The following table contains the density of states near the Fermi level and maximum atomic spin moment of 11 films that contain iron. These values were obtained by calculation with LDA, run in GPAW. The crystal structures had been relaxed with PBEsol before these calculations were made.

| crystal | crystal structure | film | DOS within 0.2 eV of the Fermi level (states/eV per atom) | max. spin moment of an atom (μB) |
|---|---|---|---|---|
| FeCo2NiB4(010) | – | 8 Å, Ni at the surface | 0.694 | 0.8 |
| AlFe2B2(100) | Cmmm | 7.2 Å | 0.732 | 0.9 |
| Fe2TeSe(100) | Pmmn | 3.9 Å | 1.014 | 1.0 |
| CaFe2As2(100) | I4/mmm | 5.9 Å | 0.985 | 1.5 |
| FeSn2(101) | I4/mcm | 8.1 Å | 0.834 | 1.9 |
| RbFe2As2(101) | I4/mmm | 10.7 Å | 0.903 | 2.0 |
| FeSe(10-10) | NiAs type | 12.9 Å | 1.176 | 2.0 |
| Fe2As(001) | P4/nmm | 5.8 Å | 0.774 | 2.2 |
| FeCo3(111) | Cu3Au type | 4.0 Å | 1.028 | 2.5 |
| Fe3Co(010) | Cmmm | 4.0 Å | 1.034 | 2.6 |
| FeCo2(11-20) | P-6m2 | 4.9 Å | 1.168 | 2.7 |

The maximum atomic spin moment and the density of states near the Fermi level generally rose together: a larger maximum atomic spin moment mostly went with a higher density of states near the Fermi level. This tendency did not hold for Fe2As(001) and Fe2TeSe(100). Although Fe2As(001) had the larger maximum atomic spin moment (2.2 μB against 1.0 μB), its density of states near the Fermi level of 0.774 states/eV per atom was lower than the 1.014 states/eV per atom of Fe2TeSe(100).